The table lists the density and formation energy of 11 crystals that contain oxygen, calculated with PBEsol in Quantum ESPRESSO 7.5.

```
crystal,density (g/cm³),formation energy (eV/atom)
Sr2HfTiO6 (Pmm2),6.4,-3.342
ZnCd3O4 (Pm-3m),7.9,-1.062
Mg3Zn2O5 (Immm),5.0,-2.219
CO2 (P4_12_12),3.2,-0.967
AlGaCu2O4 (P312),5.7,-1.745
Ba8Sb4H2O (I4/mmm),5.4,-1.218
SrZrO3 (I4/mcm),5.5,-3.393
Ca2Hf4ZnSnO12 (Immm),7.8,-3.043
Ba2Zr3NbPb2O12 (I4mm),7.3,-2.828
Si2GeO6 (C222),2.8,-2.442
HfCd2SiO6 (Cm),7.9,-2.183
```

Within this table, the density does not follow the formation energy in any clear way. The highest formation energy in the table belongs to CO2, at −0.967 eV/atom, and the lowest to SrZrO3, at −3.393 eV/atom. Although their formation energies are close (−2.219 eV/atom for Mg3Zn2O5, −2.183 eV/atom for HfCd2SiO6), the density of Mg3Zn2O5 is 5.0 g/cm³ and that of HfCd2SiO6 is 7.9 g/cm³. Averaged over the 3 crystals that contain hafnium, the formation energy is −2.856 eV/atom. For the rest it is −1.984 eV/atom.

Whether each of these crystals can be made is not shown by such calculations. Some exist only on paper.